**Calculated bulk modulus, mean nearest-neighbour distance and Young's modulus for crystals that contain nitrogen**

Here you find 10 crystals that contain nitrogen, each with its bulk modulus, mean nearest-neighbour distance and Young's modulus. These numbers come from PET-MAD-S 1.6+D3(BJ) calculations run in UPET.

| crystal | bulk modulus (GPa) | mean nearest-neighbour distance (Å) | Young's modulus (GPa) |
|---|---|---|---|
| HfTiN2Cl2 (P2_1/m) | 47 | 2.1859 | 79.4 |
| YGaIn2N4 (Cm) | 137 | 2.0602 | 128.6 |
| InB7N8 (Cm) | 73 | 1.4883 | 131.1 |
| Al2PN (R3m) | 124 | 2.0158 | 172.3 |
| ZrZn4SiGeSnN8 (P1) | 168 | 1.8853 | 205.3 |
| ZnGeN2 (R3m) | 165 | 1.8637 | 227.7 |
| Si4GeSnN8 (Pm) | 186 | 1.7552 | 234.5 |
| ScBiN2 (C2/m) | 150 | 2.2668 | 244.7 |
| Al3GaIn2N6 (Cm) | 186 | 1.9330 | 246.3 |
| Sc5AlIn2N8 (P2) | 207 | 2.1736 | 349.2 |

Crystals with a higher bulk modulus mostly have a higher Young's modulus as well. ZrZn4SiGeSnN8 and ScBiN2 go against this tendency. With a bulk modulus of 168 GPa, ZrZn4SiGeSnN8 is above ScBiN2 (150 GPa), while the Young's modulus of ZrZn4SiGeSnN8, 205.3 GPa, is lower than that of ScBiN2, 244.7 GPa.

Keep in mind that calculations like these don't show whether all of these crystals can actually be made. Some of them exist only on paper.